Calculated with PBEsol in the unnamed code, the electron–phonon coupling constant and Drude plasma energy of 16 crystals of four elements are listed here. The mean atomic mass is not a calculated result but follows from the formula.

\begin{tabular}{lrrr}
\hline
crystal & electron–phonon coupling λ & mean atomic mass (u) & Drude plasma energy (eV) \\
\hline
TiNbSi3Ge (C2) & 0.187 & 50 & 4.2 \\
Ga2InAsN2 (P3m1) & 0.231 & 60 & 2.3 \\
LaNi2B2C (I4/mmm) & 0.290 & 48 & 4.7 \\
ZrTaV2Ge2 (P4mm) & 0.311 & 87 & 3.6 \\
Ti2RuMoN2 (Imm2) & 0.314 & 53 & 3.1 \\
Ta2NbCN2 (Pm) & 0.322 & 82 & 3.6 \\
SrCuAgGe2 (I-4m2) & 0.331 & 81 & 5.7 \\
Al3NiRhIr (P4mm) & 0.369 & 72 & 4.8 \\
TaNbVC2 (R3m) & 0.370 & 70 & 4.8 \\
CuPdSnSb (P3m1) & 0.419 & 103 & 7.0 \\
AlCuWMo (F-43m) & 0.427 & 93 & 5.4 \\
HfTi2C2N (I4mm) & 0.454 & 52 & 5.0 \\
HfPtRuSi2 (I-4m2) & 0.458 & 106 & 5.0 \\
InAuPd2Sn (P3m1) & 0.524 & 129 & 6.1 \\
HfNbCN (P4/mmm) & 0.774 & 74 & 7.4 \\
ZrHfCO (P4/mmm) & 0.834 & 74 & 6.9 \\
\hline
\end{tabular}

ZrHfCO has the largest electron–phonon coupling constant in the table, 0.834. The smallest belongs to TiNbSi3Ge, with 0.187. A larger electron–phonon coupling constant tends to go with a higher Drude plasma energy, though not without exceptions. An exception is Ti2RuMoN2. Its electron–phonon coupling constant, 0.314, is larger than that of TiNbSi3Ge, 0.187, but its Drude plasma energy, 3.1 eV, is lower than the 4.2 eV of TiNbSi3Ge. HfPtRuSi2 and CuPdSnSb are also an exception: HfPtRuSi2 has the larger electron–phonon coupling constant (0.458 against 0.419), yet its Drude plasma energy is lower (5.0 eV against 7.0 eV). The electron–phonon coupling constant averages 0.630 among the 4 crystals that contain hafnium and 0.341 among the rest.

Not all of these crystals are necessarily possible to make, which these calculations cannot show, and some exist only on paper.